For 8 crystals of space group Amm2 that contain selenium, we calculated the formation energy, density of states near the Fermi level and mean nearest-neighbour distance with PBE in VASP, and the results are collected in the table below. The mean atomic mass is not a calculated quantity but follows directly from the chemical formula.

```
crystal     mean atomic mass (u)  formation energy (eV/atom)  DOS within 0.2 eV of the Fermi level (states/eV per atom)  mean nearest-neighbour distance (Å)
CaVSeO2                     40.4                     −1.9493                                                      0.294                                 2.13
Cu3SeC                      56.3                      0.5243                                                      0.496                                 2.12
Ca2Zr2Se5S                  69.0                     −1.3732                                                      0.123                                 2.68
Zn2TeSe                     84.3                     −0.3078                                                      0.251                                 2.57
Hf3P2Se2S                   98.4                     −0.9717                                                      0.162                                 2.59
Cd2TeSe                    107.8                     −0.3719                                                      0.171                                 2.77
Ag2Au2SeO                  117.4                      0.0333                                                      0.085                                 2.26
Cu2Au2TeSe                 121.3                      0.0333                                                      0.096                                 2.47
```

Of all entries, Cu3SeC has the highest density of states near the Fermi level (0.496 states/eV per atom) and Ag2Au2SeO the lowest (0.085 states/eV per atom). There is a clear tendency for the density of states near the Fermi level to be lower in crystals whose mean atomic mass is higher. For Cd2TeSe and Ca2Zr2Se5S, the trend does not hold: the mean atomic mass is 107.8 u for Cd2TeSe and 69.0 u for Ca2Zr2Se5S, whereas the density of states near the Fermi level is 0.171 states/eV per atom and 0.123 states/eV per atom, respectively, so the density of states near the Fermi level of Cd2TeSe is higher.